The formation energy, effective electron mass and effective hole mass reported here for 16 crystals that contain aluminium are calculated values. They were obtained with VASP, using PBE.

| crystal | structure | formation energy (eV/atom) | electron mass (mₑ) | hole mass (mₑ) |
|---|---|---|---|---|
| YScAl2O6 | I-42m | −3.186 | 1.1 | 1.1 |
| YScAl4N6 | Pm | −1.210 | 0.5 | 0.6 |
| YSc2AlO6 | R32 | −3.201 | 0.5 | 0.8 |
| Al4InBN6 | P3m1 | −0.861 | 0.4 | 0.8 |
| YAl2BiO6 | R32 | −2.677 | 0.4 | 1.3 |
| Al2Ga2InP5 | Imm2 | −0.454 | 0.4 | 0.4 |
| Al5InAsP5 | R3 | −0.532 | 0.3 | 0.4 |
| Al2CdGeO6 | R3 | −2.124 | 0.3 | 2.0 |
| AlGaInB3P3N3 | P3 | −0.436 | 0.3 | 0.4 |
| Zn6Al3GaO12 | Pm | −1.943 | 0.2 | 1.2 |
| Y2Sc3AlN6 | Cm | −1.605 | 0.2 | 0.5 |
| Al3In3AsP5 | P1 | −0.401 | 0.2 | 0.3 |
| AlAuSe2 | P6_3/mmc | −0.532 | 0.1 | 0.5 |
| AlGa5In2N8 | P3m1 | −0.379 | 0.1 | 0.5 |
| Al2GaIn5As2P6 | Cm | −0.305 | 0.1 | 0.1 |
| Al4InSb5 | R3m | −0.143 | 0.1 | 0.1 |

The formation energy is highest for Al4InSb5 (−0.143 eV/atom) and lowest for YSc2AlO6 (−3.201 eV/atom). In general, a larger effective hole mass is accompanied by a lower formation energy. Counter to this tendency, the formation energy of Al2CdGeO6 (−2.124 eV/atom) is higher than that of YSc2AlO6 (−3.201 eV/atom), even though the effective hole mass of Al2CdGeO6 is larger (2.0 mₑ vs 0.8 mₑ). Another deviation is observed for AlGa5In2N8 and Al2Ga2InP5. The larger effective hole mass is obtained for AlGa5In2N8 (0.5 mₑ, against 0.4 mₑ for Al2Ga2InP5), but the formation energy of AlGa5In2N8, −0.379 eV/atom, is higher than the value of −0.454 eV/atom obtained for Al2Ga2InP5. The 5 crystals that contain oxygen have a mean formation energy of −2.626 eV/atom, whereas the mean for the remaining crystals is −0.623 eV/atom.

Calculations of this kind do not show whether all of these crystals can be made, and some of them exist only on paper.